**Point defects in crystals that contain scandium: change in volume per atom, distance to the site's neighbours and density of states near the Fermi level**

The table below lists the change in volume per atom, distance to the site's neighbours and density of states near the Fermi level of 11 point defects in crystals that contain scandium, all calculated with r2SCAN+SOC in the unnamed code.

| crystal | crystal structure | defect | change in volume (%) | mean distance to neighbours (Å) | DOS within 0.4 eV of the Fermi level (states/eV per atom) |
|---|---|---|---|---|---|
| Sc2C | CdI2 type | Zr-doped, cell of 27 atoms | −0.3 | 2.236 | 0.8 |
| Sc3InN | Pm-3m | O-doped, cell of 40 atoms | −0.2 | 2.251 | 0.5 |
| Sc7P3 | P6_3mc | Nb-doped, cell of 40 atoms | −0.9 | 2.654 | 0.8 |
| Sc2AlSi2 | P4/mbm | Cd-doped, cell of 30 atoms | 1.1 | 2.686 | 0.3 |
| ScS | rock salt | Te-doped, cell of 32 atoms | 2.8 | 2.824 | 0.5 |
| Sc5Ge3 | P6_3/mcm | Hf-doped, cell of 32 atoms | −0.3 | 2.865 | 0.6 |
| ScInPdPt | F-43m | Tl-doped, cell of 32 atoms | 0.3 | 2.882 | 0.5 |
| ThSc3As4 | Pm-3m | 25% Sn | 5.1 | 2.886 | 0.3 |
| ScAl2 | cubic Laves | Hf-doped, cell of 24 atoms | −0.8 | 3.144 | 0.5 |
| Sc | fcc | Ta-doped, cell of 27 atoms | −1.8 | 3.156 | 1.6 |
| Sc9ZrIn2 | P4/mmm | Hf-doped, cell of 24 atoms | −0.5 | 3.199 | 1.3 |

Of the crystals listed, ThSc3As4 with 25% Sn has the largest change in volume per atom, at 5.1 %, whilst Ta-doped Sc has the smallest, at −1.8 %. Density of states near the Fermi level and change in volume per atom broadly run against each other here: a higher density of states near the Fermi level usually comes with a smaller change in volume per atom. It does not hold for Zr-doped Sc2C against Hf-doped ScAl2: density of states near the Fermi level 0.8 states/eV per atom against 0.5 states/eV per atom, but change in volume per atom −0.3 % against −0.8 %, so the change in volume per atom of Zr-doped Sc2C is larger.